# Calculated volume per atom and density for crystals of space group P6/mmm

For 10 crystals of space group P6/mmm, the volume per atom and density given here come from PBE calculations run in the unnamed code. Unlike the other columns, the mean atomic mass follows directly from the formula.

```json
[
  {"crystal": "AlRh2", "volume per atom (Å³)": 14.61, "density (g/cm³)": 8.8, "mean atomic mass (u)": 78},
  {"crystal": "Ge2N", "volume per atom (Å³)": 15.11, "density (g/cm³)": 5.8, "mean atomic mass (u)": 53},
  {"crystal": "Ca3B5", "volume per atom (Å³)": 16.30, "density (g/cm³)": 2.2, "mean atomic mass (u)": 22},
  {"crystal": "Ga4O", "volume per atom (Å³)": 18.86, "density (g/cm³)": 5.2, "mean atomic mass (u)": 59},
  {"crystal": "Sc2B2Sb", "volume per atom (Å³)": 19.84, "density (g/cm³)": 3.9, "mean atomic mass (u)": 47},
  {"crystal": "W4Ge", "volume per atom (Å³)": 24.47, "density (g/cm³)": 11.0, "mean atomic mass (u)": 162},
  {"crystal": "LaYN2", "volume per atom (Å³)": 27.53, "density (g/cm³)": 3.9, "mean atomic mass (u)": 64},
  {"crystal": "MgGa2S5", "volume per atom (Å³)": 32.32, "density (g/cm³)": 2.1, "mean atomic mass (u)": 41},
  {"crystal": "In3SbTe2", "volume per atom (Å³)": 33.75, "density (g/cm³)": 5.9, "mean atomic mass (u)": 120},
  {"crystal": "Hf4Te", "volume per atom (Å³)": 33.83, "density (g/cm³)": 8.3, "mean atomic mass (u)": 168}
]
```

Crystals with a higher density mostly have a higher mean atomic mass as well, though not without exception. The tendency does not hold for Ge2N and LaYN2. With a higher density (5.8 g/cm³ against 3.9 g/cm³), Ge2N still has a lower mean atomic mass (53 u against 64 u). LaYN2 has heavier atoms than Ge2N, yet it is less dense. Its volume per atom of 27.53 Å³, against 15.11 Å³ for Ge2N, explains this, because density is mean atomic mass divided by volume per atom. The density of W4Ge, 11.0 g/cm³, is the highest density listed, while that of MgGa2S5, 2.1 g/cm³, is the lowest density. With densities of 5.8 g/cm³ and 5.9 g/cm³, Ge2N and In3SbTe2 are almost alike in density, yet their mean atomic masses differ clearly: 53 u against 120 u.

PBE usually gives volumes slightly larger than measured, and so densities slightly too low.